**Table of mean nearest-neighbour distances for crystals of space group P3m1**

This table covers 16 crystals of space group P3m1. Their mean nearest-neighbour distances were calculated with PBE using Quantum ESPRESSO. Only the formula is needed for the mean atomic mass, which is therefore not a result of the calculations.

| crystal | mean atomic mass (u) | mean nearest-neighbour distance (Å) |
|---|---|---|
| Sb8TeSe3 | 111.5 | 2.93 |
| Zr3HfV2Re6 | 139.3 | 2.76 |
| Hg2PBr | 128.0 | 2.73 |
| TiCu | 55.7 | 2.68 |
| CdHg3S4 | 105.3 | 2.58 |
| AlIn2As3 | 80.2 | 2.57 |
| HfTa2NbAl2Co6 | 86.7 | 2.51 |
| SiGe2Sn | 73.0 | 2.50 |
| Zn2CdHg3S6 | 86.4 | 2.47 |
| Al3SbP2 | 44.1 | 2.43 |
| Al2GaAs2P | 50.8 | 2.43 |
| AlBSb2 | 70.3 | 2.41 |
| La2LuYO6 | 63.8 | 2.33 |
| Ga2PN | 46.1 | 2.09 |
| MgSnO2 | 43.8 | 2.08 |
| AlInB2N4 | 27.4 | 1.69 |

- In this set the mean nearest-neighbour distance is largest for Sb8TeSe3 (2.93 Å) and smallest for AlInB2N4 (1.69 Å).
- In most cases, a crystal whose mean atomic mass is higher also has a larger mean nearest-neighbour distance.
- Zn2CdHg3S6 runs against this tendency: its mean atomic mass of 86.4 u is higher than that of TiCu (55.7 u), yet its mean nearest-neighbour distance, 2.47 Å, is smaller than the 2.68 Å of TiCu.
- Likewise, La2LuYO6 has a higher mean atomic mass than Al3SbP2 (63.8 u compared with 44.1 u), while its mean nearest-neighbour distance is smaller, at 2.33 Å against 2.43 Å.